Density, volume per atom, Fermi velocity and lattice parameter c for crystals of the CdI2 type

We calculated the density, volume per atom, Fermi velocity and lattice parameter c of 10 crystals of the CdI2 type with PBEsol, using the unnamed plane-wave code, and the results are listed below.

| crystal | density (g/cm³) | volume per atom (Å³) | mean Fermi velocity (×10⁵ m/s) | c (Å) |
|---|---|---|---|---|
| Al2Cu | 4.548 | 14.300 | 9.376 | 6.17 |
| Al2Pt | 9.019 | 15.284 | 7.106 | 6.20 |
| BaSi2 | 4.381 | 24.449 | 5.897 | 5.20 |
| CuPt2 | 17.988 | 13.962 | 4.601 | 6.56 |
| AgW2 | 16.549 | 15.906 | 4.487 | 2.62 |
| RuMo2 | 10.980 | 14.769 | 4.026 | 2.71 |
| Ta2B | 14.467 | 14.259 | 4.012 | 4.99 |
| V2B | 5.628 | 11.083 | 3.116 | 4.54 |
| Pd2Rh | 12.316 | 14.190 | 3.010 | 6.64 |
| Sc2C | 3.215 | 17.550 | 2.161 | 5.62 |

We do not see any clear link between Fermi velocity and volume per atom for these crystals. Al2Cu comes out on top in Fermi velocity, at 9.376 ×10⁵ m/s, while Sc2C sits at the bottom with 2.161 ×10⁵ m/s.